**Comparison of surface energy, ionisation energy, mean nearest-neighbour distance and electron affinity across films with (100) faces**

For 11 films with (100) faces, the surface energy, ionisation energy, mean nearest-neighbour distance and electron affinity were calculated with PBEsol in the unnamed plane-wave code. The results follow.

<table>
<tr><th>crystal</th><th>crystal structure</th><th>film</th><th>surface energy (J/m²)</th><th>ionisation energy (eV)</th><th>mean nearest-neighbour distance (Å)</th><th>electron affinity (eV)</th></tr>
<tr><td>MgGa2SiN4(100)</td><td>I-42m</td><td>9.1 Å</td><td>3.29</td><td>5.949</td><td>1.82</td><td>5.8</td></tr>
<tr><td>TiGeO4(100)</td><td>Cmmm</td><td>9.6 Å</td><td>0.77</td><td>7.483</td><td>1.86</td><td>6.4</td></tr>
<tr><td>CaCu2O3(100)</td><td>Pmmn</td><td>4.1 Å</td><td>0.82</td><td>4.791</td><td>1.89</td><td>4.5</td></tr>
<tr><td>PbO2(100)</td><td>Pbcn</td><td>7.6 Å</td><td>1.16</td><td>7.765</td><td>2.11</td><td>7.3</td></tr>
<tr><td>LaCoSi(100)</td><td>P4/nmm</td><td>4.0 Å</td><td>1.36</td><td>3.066</td><td>2.27</td><td>3.0</td></tr>
<tr><td>AgSbS(100)</td><td>Pnma</td><td>6.2 Å</td><td>0.28</td><td>4.792</td><td>2.43</td><td>4.4</td></tr>
<tr><td>MgNb2S4(100)</td><td>Pnnm</td><td>5.7 Å</td><td>1.29</td><td>4.208</td><td>2.43</td><td>3.8</td></tr>
<tr><td>Ag2HgGeSe4(100)</td><td>I-42m</td><td>11.8 Å</td><td>0.39</td><td>5.870</td><td>2.44</td><td>5.1</td></tr>
<tr><td>Zn4CdTe4Se(100)</td><td>Imm2</td><td>4.3 Å</td><td>0.28</td><td>5.444</td><td>2.51</td><td>3.2</td></tr>
<tr><td>Sr3SiO(100)</td><td>Pnma</td><td>3.5 Å</td><td>0.72</td><td>2.475</td><td>2.55</td><td>2.4</td></tr>
<tr><td>KAgTe(100)</td><td>P4/nmm</td><td>14.2 Å</td><td>0.29</td><td>3.549</td><td>2.97</td><td>2.7</td></tr>
</table>

The mean nearest-neighbour distance and the surface energy broadly move in opposite directions across the table. Sr3SiO(100) and AgSbS(100) depart from this. Sr3SiO(100) has the larger mean nearest-neighbour distance (2.55 Å against 2.43 Å), yet its surface energy is higher (0.72 J/m² against 0.28 J/m²). Crystals that contain silicon, 3 in number, show a mean surface energy of 1.79 J/m², while the others show 0.66 J/m².